# Effective hole mass, band gap and mean nearest-neighbour distance of crystals of space group I-4m2 that contain oxygen

The table lists effective hole mass, band gap and mean nearest-neighbour distance for 8 crystals of space group I-4m2 that contain oxygen. All values are calculated with PBEsol in VASP.

| crystal | hole mass (mₑ) | band gap (eV) | mean nearest-neighbour distance (Å) |
|---|---|---|---|
| NbAlSiGeO8 | 2.4 | 3.3 | 1.7351 |
| HfGeSn2O8 | 1.5 | 0.7 | 1.9400 |
| Ti2SiSnO8 | 1.4 | 2.3 | 1.8125 |
| TaVBi2O8 | 0.8 | 2.7 | 1.8847 |
| Zr2SiGeO8 | 2.7 | 4.7 | 1.7640 |
| ZrTiGe2O8 | 2.4 | 2.9 | 1.8009 |
| TaNbB2O8 | 1.8 | 3.0 | 1.5658 |
| HfTi2GeO8 | 1.8 | 1.8 | 1.8294 |

Mean nearest-neighbour distance ranges from 1.5658 Å for TaNbB2O8 to 1.9400 Å for HfGeSn2O8. Mostly, a crystal with a larger band gap has a smaller mean nearest-neighbour distance. An exception is Zr2SiGeO8: its band gap is larger than that of TaNbB2O8 (4.7 eV against 3.0 eV), yet its mean nearest-neighbour distance is larger (1.7640 Å against 1.5658 Å).

Band gaps from PBEsol are usually smaller than measured ones. Some of these crystals exist only on paper, and calculations of this kind cannot tell whether they can be made.